# Table of substitution energy and distance to the site's neighbours for germanium-doped crystals that contain phosphorus

Each row holds one of 13 germanium-doped crystals that contain phosphorus. The columns give the substitution energy and distance to the site's neighbours, calculated with PBEsol in VASP.

```
crystal      crystal structure                      defect  substitution energy (eV)  mean distance to neighbours (Å)
In5As2P3                   R3m  Ge-doped, cell of 30 atoms                      1.16                           2.5796
AlInSbP                   Pmm2  Ge-doped, cell of 32 atoms                      1.04                           2.5343
Al3Sb2P                  I-4m2  Ge-doped, cell of 30 atoms                      1.44                           2.5163
GaInP2                      Pm  Ge-doped, cell of 24 atoms                      1.40                           2.4916
AlInP2                     R3m  Ge-doped, cell of 28 atoms                      1.88                           2.4905
AgP2                    P2_1/c  Ge-doped, cell of 24 atoms                      0.51                           2.4708
Al4SbAs2P                  R3m  Ge-doped, cell of 32 atoms                      0.27                           2.4416
Al2Ga4As3P3               P3m1  Ge-doped, cell of 36 atoms                      1.56                           2.4330
Al2Ga3As2P3                 Cm  Ge-doped, cell of 30 atoms                      1.84                           2.4289
GaP                zinc blende  Ge-doped, cell of 32 atoms                      1.54                           2.3808
ZnSiP2                     R3m  Ge-doped, cell of 28 atoms                      1.73                           2.3405
Al2B3P5                     Cm  Ge-doped, cell of 30 atoms                      0.96                           2.3237
Ga3PN2                    P3m1  Ge-doped, cell of 36 atoms                      1.03                           1.9178
```

In this table, the substitution energy does not follow the distance to the site's neighbours in any clear way. The largest value of the distance to the site's neighbours is 2.5796 Å, for Ge-doped In5As2P3. The smallest is 1.9178 Å, for Ge-doped Ga3PN2.

The distance to the site's neighbours is almost equal for Ge-doped GaInP2 (2.4916 Å) and Ge-doped AgP2 (2.4708 Å). The substitution energy is 1.40 eV for Ge-doped GaInP2 and 0.51 eV for Ge-doped AgP2. The 4 crystals that contain indium have a mean distance to the site's neighbours of 2.5240 Å. The other crystals have a mean of 2.3615 Å.